This table collects the calculated minimum optical phonon frequency, maximum zone-centre phonon frequency without LO shift and volume per atom of 11 crystals of space group Pmm2. All values come from MACE-MPA-0 calculations carried out in MACE.

| crystal | min. optical phonon at Γ (cm⁻¹) | max. phonon at Γ, no LO shift (cm⁻¹) | volume per atom (Å³) |
|---|---|---|---|
| YSc3Al2N6 | -197 | 686.9 | 11.1 |
| Zr2HfSnO8 | -87 | 647.2 | 11.6 |
| Ni3Si2Ge | 69 | 340.7 | 12.1 |
| FeCoNiPt | 103 | 210.7 | 12.6 |
| CuRu3 | 102 | 216.2 | 13.4 |
| HfTi2Pb3O9 | 32 | 719.5 | 13.9 |
| PtIrW2 | 86 | 152.1 | 15.2 |
| YTaPb2O6 | -77 | 769.7 | 16.2 |
| Ba2ZnGeO5 | -226 | 742.5 | 16.3 |
| ZrTiSi2 | 139 | 341.6 | 16.6 |
| RbGaSeO | 44 | 428.9 | 24.0 |

The largest volume per atom in the table belongs to RbGaSeO, at 24.0 Å³, and the smallest to YSc3Al2N6, at 11.1 Å³. Within this set of crystals, the minimum optical phonon frequency cannot be read off from the volume per atom. The volume per atom of YTaPb2O6, 16.2 Å³, is close to that of Ba2ZnGeO5, 16.3 Å³. Their minimum optical phonon frequencies, however, are -77 cm⁻¹ and -226 cm⁻¹. Frequencies listed as negative in the table are imaginary. Where they occur, the structure is not stable in the form given.